### Crystals that contain lead: formation energy and mean nearest-neighbour distance

The table lists 13 crystals that contain lead with their formation energy and mean nearest-neighbour distance. I calculated all values with PET-OMat-S in UPET.

| crystal | structure | formation energy (eV/atom) | mean nearest-neighbour distance (Å) |
|---|---|---|---|
| CaLaSn5Pb | Pmmm | −0.4629 | 3.364 |
| Pb2TeSe | C2/m | −0.4777 | 3.165 |
| Sc2ZnPb | P4/mmm | −0.3291 | 2.997 |
| CdPb2Se3 | Immm | −0.5253 | 2.948 |
| GePb2 | I-4m2 | 0.2745 | 2.838 |
| FeCoAgPb | F-43m | 0.5320 | 2.793 |
| ZnCdPb3Se5 | Cm | −0.5020 | 2.773 |
| FeRu2Pb | Heusler | 0.3930 | 2.742 |
| Cd2Pb2TeSeS2 | Amm2 | −0.4476 | 2.724 |
| FeCoNiPb | F-43m | 0.3420 | 2.646 |
| Cu3Pb | Pmmn | 0.1625 | 2.583 |
| Mo6PbS8 | R-3 | −0.6968 | 2.442 |
| ZrCu2PbS4 | Pm | −0.7475 | 2.395 |

I find no clear link between the formation energy and the mean nearest-neighbour distance for these crystals. Mean formation energy: 0.4223 eV/atom for the 3 crystals that contain iron, −0.3752 eV/atom for all others. The formation energy is highest for FeCoAgPb and lowest for ZrCu2PbS4, at 0.5320 eV/atom and −0.7475 eV/atom respectively.